**Computed density and mean nearest-neighbour distance for a set of crystals that contain arsenic**

Calculated values of density and mean nearest-neighbour distance are reported here for 12 crystals that contain arsenic. They were obtained with ABINIT 10.8.3 at the WC level.

```
crystal        structure  density (g/cm³)  mean nearest-neighbour distance (Å)
Ca3BiAs            Pm-3m              4.1                                2.953
YAs            rock salt              5.7                                2.877
Li6SbAs           P4/mmm              3.1                                2.713
Li6SbAs           P4/nmm              3.1                                2.712
Li3As              Fm-3m              2.8                                2.643
HfIrAs      half-Heusler             13.2                                2.632
AlAs           NiAs type              4.7                                2.626
TaAs              I4_1md             12.4                                2.600
Al2SbAs             P3m1              4.0                                2.518
AlGa2SbAs2          P3m1              4.9                                2.486
MgBe2As2           P-3m1              4.1                                2.382
B6As                R-3m              3.6                                1.781
```

Across the table, the mean nearest-neighbour distance is largest for Ca3BiAs (2.953 Å) and smallest for B6As (1.781 Å). For the crystals considered here, knowing the mean nearest-neighbour distance gives little indication of the density. AlAs (2.626 Å) and TaAs (2.600 Å) differ little in mean nearest-neighbour distance. Their densities, 4.7 g/cm³ and 12.4 g/cm³, are however clearly distinct.